Crystals of space group R3: band gap and effective electron mass

This brief covers 8 crystals of space group R3. Their band gap and effective electron mass, as listed in the table, were calculated with PBEsol+U in SIESTA 5.4.2. The structures used here are those obtained from an earlier relaxation with PBE.

```
crystal    band gap (eV)  electron mass (mₑ)
Mg2TiSiO6            3.8               2.071
Ti2ZnGeO6            1.7               1.762
Mg2TiGeO6            3.4               1.287
Mg2ZrSiO6            4.6               0.882
Li2WSnO6             2.5               0.738
Mg2HfSiO6            4.7               0.516
Mg2SiSnO6            3.2               0.349
TiCd2GeO6            2.1               0.315
```

In terms of band gap, Mg2HfSiO6 (4.7 eV) and Ti2ZnGeO6 (1.7 eV) mark the two ends of the range. No clear relation between band gap and effective electron mass is evident in this table.

The calculations say nothing about whether each of these crystals can be produced. A number of them exist on paper only.